# Crystals of space group Ima2: computed Debye temperature and maximum zone-centre phonon frequency without LO shift

For 8 crystals of space group Ima2, the Debye temperature and maximum zone-centre phonon frequency without LO shift given here come from PET-OMat-S calculations run in UPET. The mean atomic mass is not a calculated result but follows from the formula.

```
crystal  elastic Debye temperature (K)  mean atomic mass (u)  max. phonon at Γ, no LO shift (cm⁻¹)
HfWSi                            328.9                130.14                                   401
HfMoSi                           372.0                100.84                                   383
NbCoMo                           388.2                 82.60                                   316
HfNbSi                           396.3                 99.83                                   367
FeNiB                            562.3                 41.78                                   502
CoNiB                            580.1                 42.81                                   505
FeCoB                            634.1                 41.86                                   532
MnFeB                            661.3                 40.53                                   584
```

MnFeB has the highest Debye temperature in the table (661.3 K), and HfWSi has the lowest Debye temperature (328.9 K). Where the mean atomic mass is higher, the Debye temperature is mostly lower. The tendency does not hold for HfNbSi and NbCoMo. With a higher mean atomic mass (99.83 u against 82.60 u), HfNbSi still has a higher Debye temperature (396.3 K against 388.2 K). For the 4 crystals that contain boron, the mean Debye temperature comes to 609.5 K, while the other crystals give 371.4 K.